On the minimum direct gap, effective hole mass and effective electron mass of crystals that contain oxygen

This table collects calculated values of minimum direct gap, effective hole mass and effective electron mass for 6 crystals that contain oxygen. The calculations used PBE as implemented in VASP 6.6.1. The structures used here come from an earlier relaxation with PBEsol. The column of mean atomic masses is taken from the formulas rather than computed.

| crystal | structure | minimum direct gap (eV) | hole mass (mₑ) | electron mass (mₑ) | mean atomic mass (u) |
|---|---|---|---|---|---|
| Si3CO8 | C2 | 5.9 | 2.23 | 0.5 | 19 |
| Ba2SnO4 | Pnma | 2.9 | 1.34 | 0.4 | 65 |
| BaTaSbO6 | P312 | 2.8 | 1.89 | 0.6 | 60 |
| Si2GeSnO8 | Imm2 | 2.6 | 1.35 | 0.3 | 31 |
| GaInBi2O6 | P-6m2 | 2.0 | 1.35 | 0.4 | 70 |
| Mg6SnO7 | R-3m | 1.0 | 1.38 | 0.8 | 27 |

Of all crystals in the table, Si3CO8 has the largest effective hole mass, at 2.23 mₑ. The smallest effective hole mass belongs to Ba2SnO4, at 1.34 mₑ. Where the mean atomic mass is higher, the effective hole mass is usually smaller. BaTaSbO6 and Si2GeSnO8 form an exception. The mean atomic mass of BaTaSbO6 (60 u) is higher than that of Si2GeSnO8 (31 u). Even so, the effective hole mass of BaTaSbO6 (1.89 mₑ) is larger than that of Si2GeSnO8 (1.35 mₑ). Of the crystals in the table, 3 contain tin. Their effective hole mass averages 1.36 mₑ, against 1.82 mₑ for the others.